Effective hole mass, band gap and effective electron mass for a set of crystals that contain rubidium

Listed here are 11 crystals that contain rubidium together with their effective hole mass, band gap and effective electron mass. The calculations used r2SCAN as implemented in VASP 6.6.1. The crystal structures were relaxed beforehand with PBEsol. The column of mean atomic mass is taken from the formulas alone.

| crystal | hole mass (mₑ) | band gap (eV) | mean atomic mass (u) | electron mass (mₑ) |
|---|---|---|---|---|
| RbNaTiO3 (C2/c) | 2.401 | 4.084 | 34 | 2.07 |
| Rb2KInF6 (Fm-3m) | 2.227 | 6.266 | 44 | 0.56 |
| Rb2KBiF6 (Fm-3m) | 2.025 | 5.302 | 53 | 2.56 |
| Rb2TaNbO6 (Pm) | 1.661 | 2.450 | 54 | 0.58 |
| RbKSe3 (Cm) | 1.309 | 0.893 | 72 | 0.45 |
| RbGaH4 (I-4m2) | 0.959 | 4.346 | 27 | 0.39 |
| Rb2LuAgI6 (Fm-3m) | 0.497 | 2.715 | 122 | 0.26 |
| CsRbAu2Te2 (Pmm2) | 0.369 | 1.264 | 145 | 0.44 |
| RbLuTe2 (R-3m) | 0.323 | 1.603 | 129 | 0.44 |
| Rb2LiBiCl6 (P4/mmm) | 0.254 | 1.879 | 60 | 0.23 |
| RbPbI2Br (P4/mmm) | 0.140 | 1.588 | 125 | 0.17 |

RbNaTiO3 and RbPbI2Br mark the two ends of the range in effective hole mass, with 2.401 mₑ and 0.140 mₑ. As a rule, the entries with a larger effective electron mass are also those with a larger effective hole mass. RbLuTe2 and Rb2LuAgI6 go against this: RbLuTe2 has the larger effective electron mass of the two (0.44 mₑ against 0.26 mₑ), yet its effective hole mass is smaller, 0.323 mₑ against 0.497 mₑ. A mean effective hole mass of 1.854 mₑ holds for the 3 crystals that contain potassium, against 0.826 mₑ for the rest.